# Computed formation energy, mean nearest-neighbour distance and density of crystals that contain silicon

We calculated formation energy, mean nearest-neighbour distance and density for 9 crystals that contain silicon. The method was PBE and the program was VASP. The results are collected in the table below. Keep in mind that the mean atomic mass is fixed by the formula. It is not an outcome of the calculations.

| crystal | structure | mean atomic mass (u) | formation energy (eV/atom) | mean nearest-neighbour distance (Å) | density (g/cm³) |
|---|---|---|---|---|---|
| ZrTiSi2Ge2 | F222 | 56.75 | -0.4733 | 2.6547 | 5.7 |
| ZrPtSi | Pnma | 104.80 | -1.1729 | 2.5887 | 10.5 |
| Si3Sn2 | R3m | 64.33 | 0.1621 | 2.5414 | 4.1 |
| SiGe2Sn | C2/m | 73.01 | 0.0698 | 2.4859 | 4.7 |
| PdPt3Si2Ge2 | Cc | 111.64 | -0.5569 | 2.4770 | 11.5 |
| Si3Sn | Pmma | 50.74 | 0.1226 | 2.4397 | 3.6 |
| NiIr3Si8 | Pmmm | 71.67 | -0.4809 | 2.4142 | 7.9 |
| NiSi2 | CdI2 type | 38.29 | -0.1330 | 2.3708 | 5.0 |
| SiPbC2 | P-4m2 | 64.83 | 0.7383 | 2.0247 | 7.6 |

Of all the crystals here, PdPt3Si2Ge2 has the highest density, with 11.5 g/cm³. The lowest density is found for Si3Sn, with 3.6 g/cm³. For most crystals here, the formation energy and the density change in opposite directions. A higher formation energy usually comes with a lower density. The tendency does not hold everywhere. Take SiPbC2 and SiGe2Sn. The formation energy of SiPbC2 is 0.7383 eV/atom and that of SiGe2Sn is 0.0698 eV/atom, so SiPbC2 has the higher formation energy. Even so, the density of SiPbC2 is higher than that of SiGe2Sn, 7.6 g/cm³ compared with 4.7 g/cm³. We should expect the volumes from PBE to be slightly larger than measured. As a result, the densities are slightly too low.